Density of states near the Fermi level, volume per atom, density and formation energy for a set of crystals of two elements

Below, 6 crystals of two elements are listed together with their density of states near the Fermi level, volume per atom, density and formation energy. All values were computed in VASP with PBE.

<table>
<tr><th>crystal</th><th>DOS within 0.2 eV of the Fermi level (states/eV per atom)</th><th>volume per atom (Å³)</th><th>density (g/cm³)</th><th>formation energy (eV/atom)</th></tr>
<tr><td>TaMo2 (I4/mmm)</td><td>0.4</td><td>16.52</td><td>12.5</td><td>-0.169</td></tr>
<tr><td>WMo7 (P2/m)</td><td>0.6</td><td>15.86</td><td>11.2</td><td>-0.002</td></tr>
<tr><td>NiB (Cmcm)</td><td>0.3</td><td>8.09</td><td>7.1</td><td>-0.243</td></tr>
<tr><td>ZrV2 (cubic Laves)</td><td>2.1</td><td>16.57</td><td>6.4</td><td>0.042</td></tr>
<tr><td>Mg3Cd (P6_3/mmc)</td><td>0.3</td><td>21.85</td><td>3.5</td><td>-0.078</td></tr>
<tr><td>Li3Ge (Fm-3m)</td><td>0.3</td><td>15.19</td><td>2.6</td><td>-0.335</td></tr>
</table>

Volume per atom and formation energy are positively correlated in this set: crystals whose volume per atom is larger mostly have a higher formation energy. One exception concerns TaMo2 and WMo7. The volume per atom is larger for TaMo2 (16.52 Å³) than for WMo7 (15.86 Å³), whereas the formation energy is lower for TaMo2 (-0.169 eV/atom) than for WMo7 (-0.002 eV/atom).